# Computed maximum gap near the Fermi level and maximum atomic spin moment of selected point defects in crystals that contain oxygen

The following 10 point defects in crystals that contain oxygen were calculated with PBE+D3(BJ), using VASP. For each crystal the table shows the maximum gap near the Fermi level and maximum atomic spin moment. All structures used here were first relaxed with PBEsol.

<table>
<tr><th>crystal</th><th>crystal structure</th><th>defect</th><th>max. gap near the Fermi level (eV)</th><th>max. spin moment of an atom (μB)</th></tr>
<tr><td>InCuO2</td><td>R-3m</td><td>N-doped, cell of 28 atoms</td><td>0.624</td><td>0.190</td></tr>
<tr><td>CsHSO4</td><td>P2_1/c</td><td>N-doped, cell of 28 atoms</td><td>4.442</td><td>0.517</td></tr>
<tr><td>La2O3</td><td>P-3m1</td><td>P-doped, +1.5% biaxial strain in the (0001) plane, cell of 30 atoms</td><td>2.305</td><td>0.313</td></tr>
<tr><td>KBe2BO3F2</td><td>R32</td><td>As-doped, cell of 36 atoms</td><td>2.758</td><td>0.371</td></tr>
<tr><td>CaSO4</td><td>Pmn2_1</td><td>Ca vacancy, cell of 23 atoms</td><td>5.978</td><td>0.291</td></tr>
<tr><td>AlInO3</td><td>P6_3/mmc</td><td>Al vacancy, cell of 29 atoms</td><td>2.341</td><td>0.464</td></tr>
<tr><td>SiO2</td><td>P3_221</td><td>5.56% N</td><td>4.073</td><td>0.542</td></tr>
<tr><td>ZnSe2O5</td><td>Pbcn</td><td>N-doped, cell of 32 atoms</td><td>2.671</td><td>0.338</td></tr>
<tr><td>MgZnO2</td><td>P-4m2</td><td>Mg vacancy, cell of 31 atoms</td><td>1.939</td><td>0.258</td></tr>
<tr><td>ZnCdSn2O6</td><td>R3</td><td>Zn vacancy, cell of 39 atoms</td><td>1.531</td><td>0.134</td></tr>
</table>

Looking at the maximum gap near the Fermi level column, the largest value is 5.978 eV for the Ca vacancy in CaSO4 and the smallest is 0.624 eV for N-doped InCuO2. The maximum gap near the Fermi level and the maximum atomic spin moment tend to go together in this table: a larger maximum gap near the Fermi level usually comes with a larger maximum atomic spin moment. The Ca vacancy in CaSO4 and the Al vacancy in AlInO3 go against this trend. The Ca vacancy in CaSO4 has the larger maximum gap near the Fermi level of the two (5.978 eV against 2.341 eV), yet its maximum atomic spin moment (0.291 μB) is smaller than that of the Al vacancy in AlInO3 (0.464 μB).